On the elastic constant C12 and formation energy of crystals that contain germanium

The 9 crystals that contain germanium in the following table are characterised by their elastic constant C12 and formation energy, each value being the result of a calculation with PET-MAD-S 1.6 in UPET 0.3.1.

| crystal | C12 (GPa) | formation energy (eV/atom) |
|---|---|---|
| Li6WGeS8 (P-42m) | 2.77 | -1.046 |
| Ge5Pb3 (P3m1) | 21.51 | 0.233 |
| Ge7Sn (P3m1) | 36.93 | 0.041 |
| CaCd3Ge (P4/nmm) | 37.22 | -0.203 |
| TiSiGe2 (P-4m2) | 42.79 | 0.337 |
| Si4GeSnC2 (P3m1) | 63.06 | 0.370 |
| Ti2GeSnC2 (P3m1) | 88.67 | 0.116 |
| InAg4Ge (P-6m2) | 92.89 | 0.115 |
| Pt4GeSn (P-6m2) | 250.53 | -0.289 |

In this table the formation energy does not follow the elastic constant C12 in any evident manner. Of the crystals listed, Pt4GeSn has the highest elastic constant C12, 250.53 GPa, and Li6WGeS8 the lowest, at 2.77 GPa.